### Computed band gaps for crystals of four elements

The following 6 crystals of four elements are shown with band gaps. The calculations used r2SCANh and were run in the unnamed code. The crystal structures used here were relaxed beforehand with r2SCAN. The mean atomic mass was not calculated with the other values. It is taken from the formula.

```
crystal	structure	mean atomic mass (u)	band gap (eV)
Zr2SiGeO8	Cmmm	34	2.770
LiTaCu2S4	P-42m	55	2.737
Ba2CaWO6	I4/m	59	4.145
KAgSb2S4	C2	65	1.658
LiTaCu2Se4	P-42m	79	2.326
LiTaCu2Te4	P-42m	103	1.748
```

Of these crystals, Ba2CaWO6 has the largest band gap, at 4.145 eV. KAgSb2S4 has the smallest band gap, at 1.658 eV. Where the mean atomic mass is higher, the band gap is mostly smaller. Compare Ba2CaWO6 and Zr2SiGeO8. The mean atomic mass is higher for Ba2CaWO6 (59 u) than for Zr2SiGeO8 (34 u). The band gap is larger for Ba2CaWO6 (4.145 eV) than for Zr2SiGeO8 (2.770 eV).